Calculations with PBEsol in the unnamed plane-wave code gave the maximum shift of a host atom and defect formation energy of 13 point defects in crystals that contain indium, which the table reports.

```json
[
  {"crystal": "In4SbAs2P", "crystal structure": "P3m1", "defect": "As-on-Sb antisite, cell of 32 atoms", "max. shift of a host atom (Å)": 0.2, "defect formation energy (eV)": -0.4},
  {"crystal": "GaIn2P3", "crystal structure": "P3m1", "defect": "P interstitial, cell of 25 atoms", "max. shift of a host atom (Å)": 1.1, "defect formation energy (eV)": 2.5},
  {"crystal": "Ac3In", "crystal structure": "P6_3/mmc", "defect": "Ac vacancy, cell of 23 atoms", "max. shift of a host atom (Å)": 0.4, "defect formation energy (eV)": 0.9},
  {"crystal": "InGaZnO4", "crystal structure": "Imma", "defect": "In-on-Ga antisite, cell of 28 atoms", "max. shift of a host atom (Å)": 0.2, "defect formation energy (eV)": 1.0},
  {"crystal": "Zr3AlIn2", "crystal structure": "P4/mmm", "defect": "Al-on-Zr antisite (next to 8 In and 4 Zr), cell of 24 atoms", "max. shift of a host atom (Å)": 0.0, "defect formation energy (eV)": 0.6},
  {"crystal": "ScInSiGeO7", "crystal structure": "P1", "defect": "Ge interstitial, cell of 34 atoms", "max. shift of a host atom (Å)": 1.4, "defect formation energy (eV)": 3.6},
  {"crystal": "ScInSi2O7", "crystal structure": "C2", "defect": "O vacancy (site 3 of 4), cell of 32 atoms", "max. shift of a host atom (Å)": 0.3, "defect formation energy (eV)": 5.3},
  {"crystal": "Y3ScAl4In4N12", "crystal structure": "P3m1", "defect": "Y-on-In antisite (site 1 of 2), cell of 24 atoms", "max. shift of a host atom (Å)": 0.1, "defect formation energy (eV)": -3.9},
  {"crystal": "AlIn2SbP2", "crystal structure": "Imm2", "defect": "Al vacancy, cell of 29 atoms", "max. shift of a host atom (Å)": 0.6, "defect formation energy (eV)": 2.6},
  {"crystal": "Al3In", "crystal structure": "I4/mmm", "defect": "Al vacancy (site 1 of 2), cell of 35 atoms", "max. shift of a host atom (Å)": 0.2, "defect formation energy (eV)": 0.4},
  {"crystal": "La2InNi2", "crystal structure": "P4/mbm", "defect": "In vacancy, cell of 29 atoms", "max. shift of a host atom (Å)": 0.3, "defect formation energy (eV)": 1.8},
  {"crystal": "YScInN3", "crystal structure": "P3m1", "defect": "Y-on-In antisite, cell of 24 atoms", "max. shift of a host atom (Å)": 0.0, "defect formation energy (eV)": -3.8},
  {"crystal": "Ga2InAsP2", "crystal structure": "Imm2", "defect": "Ga vacancy, cell of 29 atoms", "max. shift of a host atom (Å)": 0.5, "defect formation energy (eV)": 3.8}
]
```

Of all entries, the O vacancy in ScInSi2O7 has the highest defect formation energy (5.3 eV) and the Y-on-In antisite in Y3ScAl4In4N12 the lowest defect formation energy (−3.9 eV). Crystals with a higher defect formation energy tend to have a larger maximum shift of a host atom. The tendency does not hold for the O vacancy in ScInSi2O7 compared with the P interstitial in GaIn2P3. Although the defect formation energy of the O vacancy in ScInSi2O7 is higher, at 5.3 eV against 2.5 eV, its maximum shift of a host atom of 0.3 Å is smaller than the 1.1 Å of the P interstitial in GaIn2P3. The mean defect formation energy is 3.3 eV among the 3 crystals that contain oxygen and 0.5 eV among the others.

All defects carry no charge. Their energies refer to exchange of atoms with the pure elements.